Here are maximum atomic spin moments for 12 crystals that contain platinum. The calculations used PW91 and were carried out in FLEUR. Before these calculations, all structures had been relaxed with PBEsol. The mean atomic mass is not a result of the calculations. It follows from the formula.

```
crystal                mean atomic mass (u)  max. spin moment of an atom (μB)
Mn2FeNi12Pt (Pmmm)                     66.6                              3.16
Fe2Co6Ni6PdPt (I-42m)                  69.9                              2.63
MnFe5Co2NiPt (Pm)                      70.6                              2.74
MnFeNi5Pt (Imma)                       74.9                              3.28
MnFeNi5Pt (Immm)                       74.9                              3.28
Fe3CoNi5Pt3 (Pmm2)                     92.1                              2.96
FeCoNiPt (Pmmm)                        92.1                              2.88
Fe3Ni4Pd3Pt2 (P2/m)                    92.6                              3.10
Al2Co3Pt3 (Fmmm)                      102.0                              1.54
Fe2PdPt (Pmm2)                        103.3                              3.00
CeGa3Pt (I-4m2)                       108.9                              0.49
FePd4Pt3 (I4/mmm)                     133.3                              3.34
```

The maximum atomic spin moment ranges from 0.49 μB for CeGa3Pt to 3.34 μB for FePd4Pt3. Knowing the mean atomic mass of a crystal here says little about its maximum atomic spin moment. Al2Co3Pt3 and Fe2PdPt have nearly the same mean atomic mass, 102.0 u and 103.3 u. Their maximum atomic spin moments differ clearly, at 1.54 μB and 3.00 μB. For the 8 crystals that contain nickel, the maximum atomic spin moment averages 3.00 μB. For all others it averages 2.09 μB.